# Crystals that contain fluorine: band gap, volume per atom and density

Calculations with SCAN+rVV10 in VASP 6.6.1 were performed for 12 crystals that contain fluorine, and the resulting band gap, volume per atom and density are collected in the table below.

| crystal | band gap (eV) | volume per atom (Å³) | density (g/cm³) |
|---|---|---|---|
| Li2HfF6 (P-31m) | 8.33 | 10.457 | 5.405 |
| CaF2 (fluorite) | 7.90 | 13.337 | 3.240 |
| CaHF (half-Heusler) | 5.09 | 13.244 | 2.511 |
| SiF3 (Fm-3m) | 4.39 | 14.401 | 2.453 |
| GeF3 (Fm-3m) | 4.09 | 16.135 | 3.335 |
| CaHF (P-43m) | 4.09 | 13.284 | 2.503 |
| CaHF (P4_222) | 3.73 | 13.264 | 2.507 |
| SnF3 (Fm-3m) | 3.27 | 20.392 | 3.577 |
| CaHF (P4/nmm) | 3.02 | 13.287 | 2.503 |
| PbF3 (Fm-3m) | 2.24 | 22.441 | 4.887 |
| HfVF6 (Fm-3m) | 2.21 | 16.360 | 4.357 |
| Li2NbF6 (P-31m) | 0.00 | 10.365 | 3.930 |

Within this table, the band gap gives no clear indication of the density. Along SiF3 2.453 g/cm³, GeF3 3.335 g/cm³, SnF3 3.577 g/cm³, PbF3 4.887 g/cm³, where only one element moves down its group, each step is accompanied by a rise in the density.